The table lists the minimum direct gap, ionisation energy and electron affinity of 12 films with (010) faces, calculated with WC in SIESTA. The crystal structures had been relaxed beforehand with PBE.

```
crystal            crystal structure                    film  minimum direct gap (eV)  ionisation energy (eV)  electron affinity (eV)
Mg2ZnO3(010)                    Immm                   8.6 Å                      2.6                     5.0                   2.436
CsPbI3(010)                     Pnma                   4.9 Å                      3.1                     5.9                   2.733
NaCuO2(010)                     C2/m                   8.3 Å                      0.5                     4.0                   3.532
HfTiO4(010)                   P2_1/m                   5.5 Å                      3.6                     7.2                   3.674
SiGe5(010)                      Imm2        18.2 Å, H-capped                      0.8                     4.2                   3.757
Mg2ZnCdO4(010)                    Cm                   8.4 Å                      1.6                     5.5                   3.821
ZrGeO4(010)                   P2_1/m                   7.4 Å                      3.3                     7.0                   3.825
Si2Sn(010)                      Imm2        12.4 Å, H-capped                      0.6                     4.4                   3.850
YSc3Al2In3N9(010)                  –  7 Å, Al at the surface                      1.0                     4.7                   3.898
ZrHfO4(010)                     Cmmm                  10.4 Å                      2.9                     6.8                   4.054
SiGeO4(010)                       Pc                  14.3 Å                      2.9                     7.9                   4.992
Ge2N2O(010)                   Cmc2_1                  11.7 Å                      1.6                     6.6                   4.999
```

The minimum direct gap ranges from 0.5 eV for NaCuO2(010) to 3.6 eV for HfTiO4(010). In general, the minimum direct gap is larger where the ionisation energy is higher, although the trend is not strict. The tendency does not hold for SiGeO4(010) and ZrGeO4(010). Although SiGeO4(010) has a higher ionisation energy (7.9 eV, against 7.0 eV for ZrGeO4(010)), its minimum direct gap of 2.9 eV is smaller than the 3.3 eV of ZrGeO4(010).